### Crystals that contain aluminium: minimum direct gap and formation energy

The table below lists the minimum direct gap and formation energy of 11 crystals that contain aluminium, calculated with LDA in SIESTA. Mean atomic masses were obtained from the formulas, not from the calculations.

```
crystal      structure  minimum direct gap (eV)  mean atomic mass (u)  formation energy (eV/atom)
Al2O3              R-3                    6.136                 20.39                       -3.40
Al3InN4           Cmmm                    3.179                 31.47                       -1.27
Mg2Al2Te2S3      P-3m1                    2.672                 50.44                       -1.09
Sc2AlInN4         P2/m                    1.411                 35.97                       -1.68
Al2Ga2InP5        Imm2                    1.387                 46.31                       -0.43
AlGa3As2P2          Cm                    1.283                 55.99                       -0.41
GaAlAs2             Cm                    1.158                 61.64                       -0.40
AlIn4P5            R3m                    1.018                 64.11                       -0.27
AlCd2AgSe4       I-42m                    0.809                 84.44                       -0.54
Al3Ga2InSb6         Pm                    0.577                 88.81                       -0.13
Al2GaIn3Sb6         Cm                    0.162                 99.89                       -0.11
```

In general, a higher formation energy goes with a smaller minimum direct gap in this table, though not in every case. This does not hold for AlGa3As2P2 and AlCd2AgSe4. The formation energy of AlGa3As2P2 is higher (-0.41 eV/atom against -0.54 eV/atom), while its minimum direct gap is larger (1.283 eV against 0.809 eV). For formation energy, the extremes are Al2GaIn3Sb6 with -0.11 eV/atom and Al2O3 with -3.40 eV/atom. Averaged over the 5 crystals that contain gallium, the formation energy is -0.30 eV/atom, compared with -1.38 eV/atom for the rest.